# Computed minimum direct gaps of crystals that contain silicon

The table lists minimum direct gaps for 9 crystals that contain silicon, calculated at the HSE06@PBE level with GPAW 26.7.0. All crystal structures are those relaxed with r2SCAN before the present runs. Values of mean atomic mass come from the chemical formula rather than from the calculations.

| crystal | minimum direct gap (eV) | mean atomic mass (u) |
|---|---|---|
| SiSn (P3m1) | 0.6 | 73.4 |
| Hf3SiGe2N8 (Pm) | 3.3 | 58.6 |
| SiBi12O20 (I23) | 4.1 | 86.5 |
| HfSiSn2O8 (R3m) | 4.7 | 47.7 |
| ZrSi2GeO8 (C2/m) | 5.2 | 29.0 |
| ZrSi2GeO8 (I-42m) | 5.6 | 29.0 |
| Si3GeO8 (C2/m) | 6.1 | 23.7 |
| SiGeO4 (Imm2) | 6.2 | 27.5 |
| SiO2 (rutile) | 7.7 | 20.0 |

In general, the mean atomic mass is lower where the minimum direct gap is larger. SiBi12O20 and SiSn go against this tendency: SiBi12O20 has the larger minimum direct gap (4.1 eV against 0.6 eV), yet its mean atomic mass is higher (86.5 u against 73.4 u). The minimum direct gap ranges from 0.6 eV for SiSn to 7.7 eV for SiO2.